LAMMPS 22 Jul 2025 calculations at the EAM level gave the mean nearest-neighbour distance and surface energy of 14 films with (11-20) faces shown in the table.

| crystal | crystal structure | film | mean nearest-neighbour distance (Å) | surface energy (J/m²) |
|---|---|---|---|---|
| FeCu(11-20) | R-3m | 7.4 Å | 2.50 | 1.70 |
| TiAl(11-20) | WC type | 5.8 Å | 2.74 | 1.26 |
| FeNi(11-20) | WC type | 8.6 Å | 2.44 | 1.83 |
| Al3Ni(11-20) | R-3m | 7.1 Å | 2.55 | 1.29 |
| Al7Ni(11-20) | P-6m2 | 4.2 Å | 2.69 | 1.19 |
| AgAu2(11-20) | P-3m1 | 4.3 Å | 2.69 | 1.14 |
| Ag3Pd(11-20) | P-6m2 | 8.5 Å | 2.74 | 1.20 |
| AlCuAg2(11-20) | P3m1 | 8.5 Å | 2.66 | 1.20 |
| MgPb2(11-20) | P-6m2 | 6.9 Å | 3.24 | 0.44 |
| AgAu(11-20) | WC type | 5.7 Å | 2.73 | 1.11 |
| AlNiCu(11-20) | P3m1 | 6.7 Å | 2.52 | 1.53 |
| Cu3Au(11-20) | R-3m | 6.7 Å | 2.52 | 1.55 |
| AgPt(11-20) | R-3m | 8.3 Å | 2.66 | 1.83 |
| Fe3CoNiPt(11-20) | P3m1 | 7.9 Å | 2.42 | 2.13 |

With 3.24 Å, MgPb2(11-20) has the largest mean nearest-neighbour distance in the table, while Fe3CoNiPt(11-20) has the smallest, 2.42 Å. For most crystals in the table, a larger mean nearest-neighbour distance corresponds to a lower surface energy. One exception is TiAl(11-20). Its mean nearest-neighbour distance is larger than that of Al7Ni(11-20) (2.74 Å against 2.69 Å), but its surface energy, 1.26 J/m², is higher than that of Al7Ni(11-20), 1.19 J/m². AgAu2(11-20) and AgPt(11-20) differ little in mean nearest-neighbour distance (2.69 Å against 2.66 Å) but clearly in surface energy (1.14 J/m² against 1.83 J/m²).